VASP 6.6.1 was used with PBE to calculate volume per atom, formation energy and density. The calculations cover 11 crystals of space group P3m1 that contain bromine. The table below gives the results. The column for mean atomic mass does not come from the calculations. It is derived from the formula of each crystal. The volumes here come from PBE, which usually gives slightly larger values than measured. The densities are slightly too low as a consequence. These calculations do not show whether all of the crystals can be made. Some of them exist only on paper.

| crystal | volume per atom (Å³) | formation energy (eV/atom) | mean atomic mass (u) | density (g/cm³) |
|---|---|---|---|---|
| Li2CuBr2Cl | 19.989 | −1.164 | 45 | 3.8 |
| Na2InBr2Cl | 29.285 | −1.379 | 59 | 3.4 |
| Cu2BrCl | 21.699 | −0.357 | 61 | 4.6 |
| Ag2BrCl | 29.533 | −0.447 | 83 | 4.7 |
| Ag4Hg2BrCl5 | 32.104 | −0.397 | 91 | 4.7 |
| NiHgAsBr | 24.022 | −0.150 | 104 | 7.2 |
| CuAuBr2 | 26.457 | −0.118 | 105 | 6.6 |
| Au2BrCl | 27.540 | 0.080 | 127 | 7.7 |
| Hg2PBr | 27.284 | 0.024 | 128 | 7.8 |
| Pb2SbBr | 39.527 | −0.361 | 154 | 6.5 |
| Hg2BiBr | 34.736 | −0.111 | 173 | 8.2 |

The density is highest for Hg2BiBr (8.2 g/cm³) and lowest for Na2InBr2Cl (3.4 g/cm³). Sorting by density gives a rough picture of the formation energy. Crystals with a higher density mostly also have a higher formation energy.

The tendency does not hold for every pair. For Hg2BiBr, the density is higher than for Au2BrCl (8.2 g/cm³ and 7.7 g/cm³), but the formation energy is lower (−0.111 eV/atom and 0.080 eV/atom). Going down the group in the series Cu2BrCl 4.6 g/cm³, Ag2BrCl 4.7 g/cm³, Au2BrCl 7.7 g/cm³, the density increases at every step. Of the crystals in the table, 6 contain chlorine. Their mean density is 4.8 g/cm³. For the rest the mean is 7.3 g/cm³.